## Calculated bulk modulus, heat capacity at 300 K and mean nearest-neighbour distance for crystals of space group R-3m that contain boron

Calculated with PET-OMAD-S in UPET, the bulk modulus, heat capacity at 300 K and mean nearest-neighbour distance of 9 crystals of space group R-3m that contain boron are collected in the table below.

| crystal | bulk modulus (GPa) | isobaric heat capacity at 300 K (J/(K·mol of atoms)) | mean nearest-neighbour distance (Å) |
|---|---|---|---|
| Hf2TiB6 | 232 | 16.3 | 1.994 |
| LuY2B6 | 166 | 18.4 | 2.120 |
| ZrNb2B6 | 252 | 16.6 | 2.009 |
| Ta2AlB6 | 239 | 16.7 | 1.956 |
| Zr2NbB6 | 223 | 16.6 | 2.028 |
| TiV2B6 | 252 | 15.1 | 1.915 |
| TiMo2B6 | 249 | 16.6 | 1.947 |
| Zr2VB6 | 242 | 16.1 | 1.990 |
| Zr2AlB6 | 210 | 16.3 | 2.001 |

As the mean nearest-neighbour distance increases, the bulk modulus mostly decreases. The tendency fails for ZrNb2B6 and Ta2AlB6. Although ZrNb2B6 has the larger mean nearest-neighbour distance, 2.009 Å against 1.956 Å, its bulk modulus of 252 GPa is higher than the 239 GPa of Ta2AlB6.